# Calculated values: change in volume per atom and distance to the site's neighbours of silicon-doped crystals

Listed here are the change in volume per atom and distance to the site's neighbours of 10 silicon-doped crystals. Each value was computed with PBE in the unnamed plane-wave code.

```json
[
  {"crystal": "Sc3InN4", "crystal structure": "C2/m", "defect": "Si-doped, cell of 32 atoms", "change in volume (%)": -2.59, "mean distance to neighbours (Å)": 2.08},
  {"crystal": "BP", "crystal structure": "zinc blende", "defect": "Si-doped, cell of 54 atoms", "change in volume (%)": 1.82, "mean distance to neighbours (Å)": 2.18},
  {"crystal": "Ga5As2P3", "crystal structure": "R3m", "defect": "Si-doped, cell of 30 atoms", "change in volume (%)": 0.09, "mean distance to neighbours (Å)": 2.37},
  {"crystal": "Ga4Sb2AsP", "crystal structure": "Pm", "defect": "Si-doped, cell of 32 atoms", "change in volume (%)": 0.12, "mean distance to neighbours (Å)": 2.43},
  {"crystal": "Ga4SbAsP2", "crystal structure": "Amm2", "defect": "Si-doped, cell of 32 atoms", "change in volume (%)": -0.55, "mean distance to neighbours (Å)": 2.44},
  {"crystal": "Ge", "crystal structure": "diamond", "defect": "Si-doped, cell of 54 atoms", "change in volume (%)": -0.38, "mean distance to neighbours (Å)": 2.45},
  {"crystal": "AlGa7P6N2", "crystal structure": "R3m", "defect": "Si-doped, cell of 48 atoms", "change in volume (%)": 2.27, "mean distance to neighbours (Å)": 2.52},
  {"crystal": "In3SbAs2", "crystal structure": "Pm", "defect": "Si-doped, cell of 24 atoms", "change in volume (%)": -1.59, "mean distance to neighbours (Å)": 2.54},
  {"crystal": "In2AsP", "crystal structure": "P-4m2", "defect": "Si-doped, cell of 32 atoms", "change in volume (%)": -0.38, "mean distance to neighbours (Å)": 2.58},
  {"crystal": "Mg6BiSbAs2", "crystal structure": "Fmm2", "defect": "Si-doped, cell of 50 atoms", "change in volume (%)": -0.20, "mean distance to neighbours (Å)": 2.65}
]
```

The distance to the site's neighbours does not follow the change in volume per atom in any clear way. Si-doped AlGa7P6N2 has the largest change in volume per atom in the table, 2.27 %. Si-doped Sc3InN4 has the smallest change in volume per atom, −2.59 %. Crystals that contain indium, 3 of them, have a mean change in volume per atom of −1.52 %. The remaining ones have a mean of 0.45 %.